What follows is a table of 12 point defects in crystals that contain sulfur with their maximum atomic spin moment and distance to the site's neighbours, each value calculated with PBE in VASP 6.6.1.

| crystal | crystal structure | defect | max. spin moment of an atom (μB) | mean distance to neighbours (Å) |
|---|---|---|---|---|
| MnZnS2 | P3m1 | 25% Cu | 4.302 | 2.33 |
| CuAgS | Pnma | 25% Mn | 3.807 | 2.32 |
| Rh2S3 | R-3c | Mn-doped, cell of 30 atoms | 2.210 | 2.33 |
| Sn2SeS3 | Ima2 | Fe-doped, cell of 24 atoms | 1.708 | 2.35 |
| FeCo3S8 | R-3 | Cl-doped, cell of 24 atoms | 0.839 | 2.42 |
| K2S | antifluorite | As-doped, cell of 24 atoms | 0.325 | 3.36 |
| MgZnSeS | Pmm2 | As-doped, cell of 32 atoms | 0.300 | 2.54 |
| CsLaS2 | R-3m | P-doped, cell of 28 atoms | 0.294 | 3.00 |
| Li8S3O | Pm-3m | P-doped, cell of 48 atoms | 0.275 | 2.51 |
| MgZn4Se4S | R3m | As-doped, cell of 30 atoms | 0.262 | 2.52 |
| RuGeS | Pmn2_1 | Al-doped, cell of 24 atoms | 0.154 | 2.52 |
| NiS | rock salt | Bi-doped, cell of 28 atoms | 0.000 | 2.82 |

No crystal in the table has a distance to the site's neighbours above that of As-doped K2S, which is 3.36 Å, or below that of CuAgS with 25% Mn, which is 2.32 Å. The distance to the site's neighbours and the maximum atomic spin moment broadly run against each other here, so that a larger distance to the site's neighbours usually comes with a smaller maximum atomic spin moment. Not every pair fits, though. As-doped K2S has a distance to the site's neighbours of 3.36 Å and Al-doped RuGeS one of 2.52 Å, so As-doped K2S is the one with the larger distance to the site's neighbours, and still its maximum atomic spin moment of 0.325 μB is larger than the 0.154 μB of Al-doped RuGeS. Although the distance to the site's neighbours of MnZnS2 with 25% Cu (2.33 Å) is close to that of Fe-doped Sn2SeS3 (2.35 Å), the two crystals are quite far apart in maximum atomic spin moment, with 4.302 μB against 1.708 μB.